The lattice parameter c, lattice parameter b, density and mean nearest-neighbour distance shown below for 7 crystals of space group Immm that contain sulfur were calculated with AM05, with every run done in SIESTA 5.4.2.

| crystal | c (Å) | b (Å) | density (g/cm³) | mean nearest-neighbour distance (Å) |
|---|---|---|---|---|
| MgSn2S3 | 12.02 | 5.6908 | 4.410 | 2.73 |
| MgCd2S3 | 11.37 | 5.3574 | 4.966 | 2.66 |
| MgPb2S3 | 12.26 | 5.8084 | 6.251 | 2.76 |
| MgPb2Se2S | 12.57 | 6.0136 | 6.747 | 2.82 |
| GePb2Se2S | 12.65 | 5.9780 | 7.147 | 2.88 |
| SnPb2Se2S | 12.85 | 6.0658 | 7.216 | 2.99 |
| CdPb2Se2S | 12.53 | 6.0625 | 7.567 | 2.84 |

The mean nearest-neighbour distance ranges from 2.66 Å for MgCd2S3 to 2.99 Å for SnPb2Se2S. Where the lattice parameter c is larger, the mean nearest-neighbour distance is usually larger too. The rule does not hold for every pair. Although MgPb2Se2S has the larger lattice parameter c (12.57 Å, compared with 12.53 Å for CdPb2Se2S), its mean nearest-neighbour distance of 2.82 Å is smaller than the 2.84 Å of CdPb2Se2S.

These results say nothing about whether each crystal can be made, and some of them exist only on paper.